### Calculated mean nearest-neighbour distance and formation energy of crystals of three elements

In this exercise we work with 17 crystals of three elements, whose mean nearest-neighbour distance and formation energy were computed at the MACE-MPA-0 level in MACE. Keep in mind that the mean atomic mass follows from the formula alone.

| crystal | structure | mean nearest-neighbour distance (Å) | formation energy (eV/atom) | mean atomic mass (u) |
|---|---|---|---|---|
| V6NiCu | Pm-3 | 2.390 | −0.02 | 53.49 |
| Mn2GaAu | P4/mmm | 2.690 | −0.05 | 94.14 |
| HfSi4C5 | R3m | 1.926 | −0.11 | 35.09 |
| AlIn2Sb3 | P3m1 | 2.768 | −0.12 | 103.65 |
| FePdPt2 | Pmmm | 2.761 | −0.18 | 138.11 |
| Al6CuIr | P-6m2 | 2.506 | −0.30 | 52.21 |
| Cd2TeSe | P4/mmm | 2.962 | −0.37 | 107.85 |
| Co3NiSi4 | P2_1 | 2.324 | −0.58 | 43.48 |
| ZrTi3Si8 | Pmm2 | 2.518 | −0.58 | 38.29 |
| Nb4C3N | Pm-3m | 2.241 | −0.67 | 52.71 |
| Ti2GeC | P6_3/mmc | 2.279 | −0.85 | 45.09 |
| CdSO4 | Pmn2_1 | 1.619 | −1.54 | 34.74 |
| Hf5CN4 | R-3m | 2.264 | −1.68 | 96.05 |
| SiCO4 | P321 | 1.484 | −1.79 | 17.35 |
| BaPO3 | P2_1/c | 1.791 | −2.79 | 43.26 |
| TiSiO4 | P2_1/c | 1.812 | −2.93 | 23.32 |
| SrHfO3 | cubic perovskite | 2.242 | −3.52 | 62.82 |

The mean nearest-neighbour distance ranges from 1.484 Å for SiCO4 up to 2.962 Å for Cd2TeSe. Next, set mean atomic mass against mean nearest-neighbour distance. On the whole, the crystals with a higher mean atomic mass are those with a larger mean nearest-neighbour distance. SrHfO3 runs against this trend. Its mean atomic mass is higher than that of ZrTi3Si8 (62.82 u against 38.29 u), yet its mean nearest-neighbour distance is smaller (2.242 Å against 2.518 Å). Likewise, compare Hf5CN4 with Al6CuIr. The mean atomic mass of Hf5CN4 is higher (96.05 u versus 52.21 u), and still its mean nearest-neighbour distance of 2.264 Å is smaller than that of Al6CuIr, which is 2.506 Å.